### Point defects in crystals that contain niobium and their density of states near the Fermi level and substitution energy

This table collects calculated density of states near the Fermi level and substitution energy for 18 point defects in crystals that contain niobium, obtained with PBE+D3(BJ) as implemented in VASP 6.6.1.

| crystal | crystal structure | defect | DOS within 0.4 eV of the Fermi level (states/eV per atom) | substitution energy (eV) |
|---|---|---|---|---|
| TaNbTe2Se2 | P-6m2 | Al-doped, cell of 24 atoms | 0.71 | 2.14 |
| Nb2Se3S | P3m1 | As-doped, cell of 24 atoms | 0.66 | 1.93 |
| Ta3NbSeS7 | P3m1 | Cl-doped, cell of 48 atoms | 0.60 | -1.06 |
| NbVS4 | P-6m2 | Co-doped, cell of 24 atoms | 0.57 | 1.77 |
| Ta3NbS8 | Pmm2 | Cl-doped, cell of 24 atoms | 0.55 | -0.60 |
| NbMo3S8 | Pmm2 | In-doped, cell of 24 atoms | 0.49 | 5.20 |
| NbSnTe4 | P2/m | Pt-doped, cell of 24 atoms | 0.47 | -0.12 |
| NbWTe2Se2 | P3m1 | P-doped, cell of 24 atoms | 0.43 | 1.15 |
| NbMoS4 | Pmma | Bi-doped, cell of 24 atoms | 0.41 | 5.53 |
| NbTe2 | C2/m | Ta-doped, cell of 27 atoms | 0.41 | 0.35 |
| NbMoSeS3 | P3m1 | As-doped, cell of 24 atoms | 0.41 | 1.51 |
| NbWSe4 | P-3m1 | P-doped, cell of 36 atoms | 0.40 | 1.42 |
| Nb2W2Se3S5 | P3m1 | P-doped, cell of 36 atoms | 0.38 | 1.95 |
| NbW3Te8 | Pm | In-doped, cell of 48 atoms | 0.37 | 2.79 |
| NbWSe2S2 | P-6m2 | V-doped, cell of 24 atoms | 0.36 | 0.33 |
| NbW2MoS8 | P-6m2 | Sb-doped, cell of 36 atoms | 0.26 | 4.93 |
| HfNbSnS6 | P3m1 | Se-doped, cell of 36 atoms | 0.24 | 0.35 |
| NbSn2S6 | P-3m1 | As-doped, cell of 36 atoms | 0.22 | 1.56 |

In this set of crystals, the substitution energy does not follow the density of states near the Fermi level in any clear way. Split by whether they contain tantalum, the crystals give mean values of density of states near the Fermi level of 0.62 states/eV per atom for the 3 that do and 0.41 states/eV per atom for those that do not. For these neutral defects, the energies assume that atoms are exchanged with the pure elements.